Table of minimum direct gap and effective electron mass: crystals that contain oxygen

For 17 crystals that contain oxygen, the minimum direct gap and effective electron mass given here were computed at the PBEsol level using CP2K 2026.2.

| crystal | structure | minimum direct gap (eV) | electron mass (mₑ) |
|---|---|---|---|
| SiSn3O8 | R-3 | 0.8 | 0.13 |
| AlGaIn2S5O | Cm | 0.7 | 0.18 |
| Hf2SiGeO8 | C2/m | 1.5 | 0.38 |
| SrSc2SnO6 | R32 | 1.5 | 0.40 |
| CaHf2PbO6 | P4mm | 3.5 | 0.48 |
| BaSc2HfO6 | P4/mmm | 1.6 | 0.56 |
| LuAlO3 | Imma | 4.5 | 0.62 |
| KBrO3 | R3m | 3.3 | 0.65 |
| LaScGa2O6 | P4/mmm | 2.5 | 0.74 |
| LaTaO4 | P-4m2 | 2.6 | 0.79 |
| La3YO6 | Cm | 3.9 | 0.94 |
| Ba2Nb2O7 | Cmc2_1 | 2.8 | 1.06 |
| TiO2 | P3_221 | 3.5 | 1.14 |
| PbTiO3 | R3m | 2.1 | 1.15 |
| KCoO2 | R-3m | 1.0 | 1.23 |
| Rb2KVO8 | I-42m | 1.3 | 3.42 |
| Ba2H3NO6 | P-62m | 2.6 | 3.50 |

Within this table, knowing the minimum direct gap of a crystal gives little indication of its effective electron mass. The minimum direct gap is largest for LuAlO3 and smallest for AlGaIn2S5O, with values of 4.5 eV and 0.7 eV respectively.